# Elastic constant C11 and density for a set of crystals that contain indium

For 8 crystals that contain indium I calculated the elastic constant C11 and density with PBEsol+D3(BJ), running the calculations in SIESTA 5.4.2. The table lists the results.

| crystal | structure | C11 (GPa) | density (g/cm³) |
|---|---|---|---|
| In2SeS | R3m | 73.16 | 5.30 |
| InP | zinc blende | 95.50 | 4.81 |
| AlInP2 | P3m1 | 130.60 | 3.75 |
| GaInTe2 | R3m | 70.84 | 5.93 |
| AlInAs2 | P3m1 | 112.80 | 4.82 |
| InP | wurtzite | 114.71 | 4.81 |
| In2O3 | R-3c | 277.77 | 7.19 |
| InAs | wurtzite | 95.97 | 5.64 |

Knowing the density of a crystal in this table tells little about its elastic constant C11.